Using VASP with rev-vdW-DF2, I calculated the lattice parameter c and elastic constant C33 of 9 crystals of the CdI2 type, and these are the values.

```
crystal  c (Å)  C33 (GPa)
TiTe2     6.52      47.28
GeSe2     6.05      26.46
ZrTe2     6.66      47.70
ZrS2      5.81      40.67
HfTe2     6.68      40.81
SnSe2     6.09      28.04
TaS2      5.89      52.33
VS2       5.76      48.27
PdO2      4.17      43.18
```

At the top of the range in elastic constant C33 is TaS2 with 52.33 GPa, at the bottom GeSe2 with 26.46 GPa. Knowing the lattice parameter c of a crystal here says little about its elastic constant C33. Along TiTe2 47.28 GPa, ZrTe2 47.70 GPa, HfTe2 40.81 GPa, one element goes down a group of the periodic table, and the elastic constant C33 rises at some steps and falls at others.